# Table of distance to the site's neighbours and change in volume per atom for point defects in crystals that contain tantalum

This table holds 10 point defects in crystals that contain tantalum. Its columns give the distance to the site's neighbours and change in volume per atom. All values came from SevenNet-l3i5 calculations in SevenNet 0.13.0.

| crystal | crystal structure | defect | mean distance to neighbours (Å) | change in volume (%) |
|---|---|---|---|---|
| TaNbAl6 | C2/m | Zn-doped, cell of 24 atoms | 2.83 | -0.21 |
| TaCu3S4 | P-43m | 6.25% Cl | 2.69 | 1.25 |
| Ba3Ti2TaO9 | P-3m1 | F-doped, cell of 30 atoms | 2.22 | 1.18 |
| TaNbCN | P3m1 | 11.1% Zr | 2.28 | 0.61 |
| TaMo3N4 | P-3m1 | Cr-doped, cell of 32 atoms | 2.15 | -1.13 |
| TaN | NiAs type | O-doped, −1.5% biaxial strain in the (0001) plane, cell of 36 atoms | 2.25 | 0.37 |
| TaNbN2 | Imm2 | Ti-doped, cell of 36 atoms | 2.23 | -0.42 |
| Ta6CN2 | P-31m | O-doped, cell of 27 atoms | 2.22 | 0.16 |
| TaNbV2O10 | P4 | 5% N | 1.68 | 0.77 |
| TaNbN | P31m | F-doped, cell of 27 atoms | 2.26 | 0.45 |

No clear pattern connected distance to the site's neighbours with change in volume per atom among these crystals. Compare F-doped Ba3Ti2TaO9 with Ti-doped TaNbN2. Their distance to the site's neighbours values were close, 2.22 Å and 2.23 Å. Their change in volume per atom values, 1.18 % and -0.42 %, were clearly apart.